We calculated the density and volume per atom of 13 crystals that contain indium with PET-OMAD-S+D3(BJ) in UPET. The results are collected in the table below. The mean atomic mass in the table is not a result of the calculations. It follows directly from the chemical formula.

```
crystal            density (g/cm³)  volume per atom (Å³)  mean atomic mass (u)
In4Sb3As (P-43m)              5.87                  31.8                112.44
In4SbAs3 (Cm)                 5.81                  28.8                100.73
In3SbAsP (Imm2)               5.60                  28.3                 95.35
In4SbAs2P (P-42m)             5.63                  28.1                 95.23
Al3InSb3As (R3m)              4.75                  27.8                 79.50
In8Se5S3 (Cm)                 5.55                  26.3                 88.10
In2AsP (R3m)                  5.36                  26.0                 83.88
Al3InAs4 (Pmm2)               4.40                  23.4                 61.93
GaIn2P3 (Imm2)                4.75                  22.9                 65.38
Ga4In2As3P3 (Cm)              5.10                  22.4                 68.85
GaInP2 (Pmn2_1)               4.65                  22.0                 61.62
InAlN2 (R3m)                  5.56                  12.7                 42.45
Sc2InN3 (P-3m1)               6.02                  11.3                 41.13
```

As a rule of thumb for this table, the larger the volume per atom, the higher the mean atomic mass. Not every pair of crystals follows it. Compare Al3InAs4 and Ga4In2As3P3. Al3InAs4 has the larger volume per atom, 23.4 Å³ against 22.4 Å³. Its mean atomic mass, however, is lower: 61.93 u against 68.85 u.